This file holds Fermi velocities for 15 crystals that contain palladium. The values come from PBE calculations run in FLEUR. Before these calculations, all structures had been relaxed with PBEsol. The mean atomic mass is not a calculated result. It follows from the formula.

```
crystal    structure  mean Fermi velocity (×10⁵ m/s)  mean atomic mass (u)
Mg2ZnPd       P4/mmm                           10.56                 55.10
LiPd            R-3m                            7.33                 56.68
NaPd           Fd-3m                            4.60                 64.70
MnFeNiPd        P4mm                            3.65                 68.97
MgTiPd2       P4/mmm                            3.21                 71.25
MnPd       CsCl type                            6.07                 80.68
NiPd          P4/mmm                            2.93                 82.56
MnPdTe2        P-3m1                            5.51                104.14
ZnNiAuPd       F-43m                            4.98                106.87
LaPd3     Cu3Au type                            7.42                114.54
CuAuPdSn        P3m1                            7.42                121.41
AuPd3     Cu3Au type                            2.99                129.06
InAuPdSb        P3m1                            8.52                134.99
Pd2Pt          P-3m1                            3.11                135.97
Hf2Pd         I4/mmm                            4.84                154.47
```

The mean atomic mass does not follow the Fermi velocity in any clear way in these data. The 3 crystals that contain nickel have a mean Fermi velocity of 3.85 ×10⁵ m/s. The others have a mean of 5.96 ×10⁵ m/s.